# Electron affinity, minimum direct gap and ionisation energy for films with (10-10) faces

For 6 films with (10-10) faces we calculated the electron affinity, minimum direct gap and ionisation energy with PBEsol+D3 in SIESTA. The values are set out in the following table.

```
crystal         crystal structure                    film  electron affinity (eV)  minimum direct gap (eV)  ionisation energy (eV)
Zn2TeSe(10-10)                  –  7 Å, Se at the surface                    3.65                    2.150                   5.799
ZnTe(10-10)                     –  7 Å, Te at the surface                    3.29                    1.942                   5.236
InN(10-10)               wurtzite                   9.3 Å                    4.74                    0.466                   5.207
SiC(10-10)                 P6_3mc         5.3 Å, H-capped                    2.05                    3.067                   5.118
HgTe(10-10)              wurtzite                  16.0 Å                    4.25                    0.693                   4.946
InAs(10-10)              wurtzite                  14.9 Å                    4.28                    0.525                   4.809
```

A larger electron affinity tends to go with a smaller minimum direct gap, although not in every case. Zn2TeSe(10-10) and ZnTe(10-10) are an exception: the electron affinity of Zn2TeSe(10-10) is larger (3.65 eV against 3.29 eV), but its minimum direct gap of 2.150 eV is larger than that of ZnTe(10-10) (1.942 eV). Of the crystals listed, InN(10-10) has the largest electron affinity (4.74 eV) and SiC(10-10) the smallest (2.05 eV).